Computed electron affinity, ionisation energy and minimum direct gap across films that contain arsenic

Calculations with HSE06@PBE in GPAW provided the electron affinity, ionisation energy and minimum direct gap of 14 films that contain arsenic, which are summarized in the table below. The geometries were taken from an earlier relaxation with PBEsol.

| crystal | crystal structure | film | electron affinity (eV) | ionisation energy (eV) | minimum direct gap (eV) |
|---|---|---|---|---|---|
| Al2InAs3(11-20) | P3m1 | 4.1 Å | 3.386 | 5.847 | 2.600 |
| AlGa2As3(010) | Cm | 18.1 Å | 3.878 | 5.382 | 1.670 |
| AlGaIn2As4(010) | Cm | 10.4 Å | 3.948 | 5.352 | 1.570 |
| Ga4InAs2P3(010) | Cm | 7.9 Å | 3.757 | 5.552 | 2.035 |
| Al2In3As5(100) | Imm2 | 6.3 Å | 4.515 | 5.488 | 1.165 |
| AlBAsN(11-20) | R3m | 9.8 Å | 3.626 | 5.058 | 1.643 |
| AlIn2As3(100) | I-4m2 | 4.2 Å | 3.383 | 5.531 | 2.231 |
| Al2SbAs(11-20) | P3m1 | 10.4 Å | 3.735 | 5.306 | 1.865 |
| Al4GaAs5(100) | Imm2 | 4.0 Å | 3.442 | 5.976 | 2.535 |
| BaGa2As2(010) | P2_1/c | 14.8 Å | 2.400 | 3.824 | 1.478 |
| AlGaInAs3(100) | Imm2 | 4.1 Å | 3.397 | 5.534 | 2.138 |
| Al2GaAs3(11-20) | P3m1 | 4.0 Å | 3.418 | 5.887 | 2.602 |
| Al2BAs3(11-20) | P3m1 | 3.8 Å | 3.603 | 5.860 | 2.272 |
| Ga3As2P(100) | I-4m2 | 4.0 Å | 3.374 | 5.635 | 2.261 |

- Of all entries, Al2In3As5(100) shows the smallest minimum direct gap, 1.165 eV, and Al2GaAs3(11-20) the largest, 2.602 eV.
- When the crystals are compared pairwise, the one with the larger minimum direct gap mostly has the higher ionisation energy too.
- An exception is found in AlBAsN(11-20) and Al2In3As5(100). The minimum direct gap is 1.643 eV for AlBAsN(11-20) and 1.165 eV for Al2In3As5(100), so AlBAsN(11-20) has the larger minimum direct gap, while its ionisation energy, 5.058 eV, is lower than that of Al2In3As5(100), 5.488 eV.
- The same kind of deviation is seen between AlIn2As3(100) and Ga4InAs2P3(010). The minimum direct gap of AlIn2As3(100) is larger than that of Ga4InAs2P3(010) (2.231 eV and 2.035 eV), and yet the ionisation energy of AlIn2As3(100) is lower, at 5.531 eV against 5.552 eV.